## Volumes per atom of crystals of space group P2/m

Below are calculated values of the volumes per atom for 14 crystals of space group P2/m. The method throughout was LDA, run in SIESTA 5.4.2. Mean atomic masses are worked out from the formulae alone and are not part of the computed results.

```
crystal     mean atomic mass (u)  volume per atom (Å³)
NaZnO4                        25                10.158
TaNbSe5                       96                27.395
MgAl                          26                18.900
BiSb                         165                32.197
Nb2O5                         38                13.547
CoPdTe2Se2                    96                20.592
MnGaSe2Cl                     64                21.142
Nb7MoN8                       54                10.337
TaW2MoSi8                     72                13.371
NbW2MoSi8                     65                13.397
TaBiS4                        86                21.361
ScSbTeSe2                     90                26.555
Au3PtSn4                     158                21.533
ZrPdSe4                       86                21.323
```

The largest volume per atom in the table belongs to BiSb (32.197 Å³), and the smallest to NaZnO4 (10.158 Å³). There is a general tendency in the table for a larger volume per atom to go with a higher mean atomic mass, although it does not hold for every pair.

Compare MgAl and TaW2MoSi8. Although MgAl has the larger volume per atom (18.900 Å³, with 13.371 Å³ for TaW2MoSi8), its mean atomic mass is lower, at 26 u against 72 u. The same happens with TaBiS4 and CoPdTe2Se2. With 21.361 Å³ for TaBiS4 against 20.592 Å³ for CoPdTe2Se2, TaBiS4 has the larger volume per atom, and still its mean atomic mass (86 u) is lower than that of CoPdTe2Se2 (96 u). Nearly matching volume per atom values, 21.142 Å³ for MnGaSe2Cl and 21.533 Å³ for Au3PtSn4, sit alongside a clear difference in mean atomic mass, 64 u against 158 u.